### Calculated surface energy and mean nearest-neighbour distance of films with (10-10) faces

The table lists the surface energy and mean nearest-neighbour distance of 10 films with (10-10) faces, calculated with PET-OMAD-S in UPET 0.3.1.

\begin{tabular}{lrrrr}
\hline
crystal & crystal structure & film & surface energy (J/m²) & mean nearest-neighbour distance (Å) \\
\hline
ScAl3In2N6(10-10) & P31m & 4.9 Å & 1.7 & 1.894 \\
ZnO(10-10) & wurtzite & 14.2 Å & 1.0 & 1.927 \\
RhB(10-10) & NiAs type & 5.8 Å & 2.7 & 2.024 \\
Fe(10-10) & hcp & 4.3 Å & 3.2 & 2.319 \\
ZnSe(10-10) & wurtzite & 14.0 Å & 0.4 & 2.401 \\
TaCo2(10-10) & P6\_3/mmc & 8.1 Å & 2.8 & 2.409 \\
ZnHgSe2(10-10) & P6\_3mc & 7.3 Å & 0.3 & 2.442 \\
Al3Cu(10-10) & P-3m1 & 4.8 Å & 0.8 & 2.536 \\
CdSe(10-10) & wurtzite & 7.4 Å & 0.3 & 2.567 \\
CdTe(10-10) & wurtzite & 4.0 Å & 0.2 & 2.750 \\
\hline
\end{tabular}

There is a general tendency for the surface energy to be lower in crystals where the mean nearest-neighbour distance is larger. Fe(10-10) goes against this tendency. Its mean nearest-neighbour distance is larger than that of ScAl3In2N6(10-10) (2.319 Å against 1.894 Å), yet its surface energy is higher (3.2 J/m² against 1.7 J/m²). The same happens for TaCo2(10-10) compared with ZnO(10-10). With 2.409 Å against 1.927 Å, TaCo2(10-10) has the larger mean nearest-neighbour distance of the two, while its surface energy (2.8 J/m²) is higher than that of ZnO(10-10) (1.0 J/m²).